**Crystals with the cubic perovskite structure that contain oxygen: density and lattice parameter a**

Listed below are 6 crystals with the cubic perovskite structure that contain oxygen with their density and lattice parameter a, as obtained from LDA+U calculations in VASP 6.6.1. The mean atomic mass is not a calculated result. It follows from the chemical formula.

| crystal | density (g/cm³) | a (Å) | mean atomic mass (u) |
|---|---|---|---|
| BaPbO3 | 8.3 | 4.2779 | 78.51 |
| BaZrO3 | 6.4 | 4.1608 | 55.31 |
| BaSnO3 | 7.3 | 4.1053 | 60.81 |
| BaTiO3 | 6.2 | 3.9703 | 46.64 |
| PbTiO3 | 8.4 | 3.9088 | 60.61 |
| SrTiO3 | 5.2 | 3.8821 | 36.70 |

- The largest lattice parameter a in the table belongs to BaPbO3 (4.2779 Å), the smallest lattice parameter a to SrTiO3 (3.8821 Å).
- The table shows a tendency for the mean atomic mass to be higher in crystals whose lattice parameter a is larger.
- An exception is BaZrO3: its lattice parameter a is larger than that of BaSnO3 (4.1608 Å against 4.1053 Å), but its mean atomic mass is lower (55.31 u against 60.81 u).